The density, mean nearest-neighbour distance and band gap of crystals that contain yttrium, as calculated

The table lists density, mean nearest-neighbour distance and band gap for 10 crystals that contain yttrium. I calculated every value with PBE, running VASP.

```
crystal           density (g/cm³)  mean nearest-neighbour distance (Å)  band gap (eV)
CaY6Ag (P-6m2)                4.6                               3.4773          0.000
YBi2 (Cmce)                   9.1                               3.1584          0.000
Y2MgAu2Sn (P3m1)              8.3                               2.8678          0.000
Li6LaYSb4 (P2/m)              4.7                               2.8361          0.000
La5YO9 (P3m1)                 6.4                               2.4016          3.800
YN (P6_3/mmc)                 5.0                               2.3241          0.727
YAlInN3 (Imm2)                6.2                               2.1916          1.199
YSc2AlN4 (I-4m2)              4.6                               2.1908          0.450
Y3ScO6 (R3)                   4.8                               2.1787          4.581
LaYSi2O7 (C2)                 4.3                               1.7685          4.771
```

Taking the 3 crystals that contain oxygen, the mean band gap is 4.384 eV, against 0.339 eV for the rest. Where the band gap is larger, the mean nearest-neighbour distance tends to be smaller. La5YO9 doesn't follow this. Its band gap is larger than that of YSc2AlN4 (3.800 eV against 0.450 eV), yet its mean nearest-neighbour distance, 2.4016 Å, is larger than the 2.1908 Å of YSc2AlN4. As usual for PBE, expect these band gaps to be smaller than measured ones.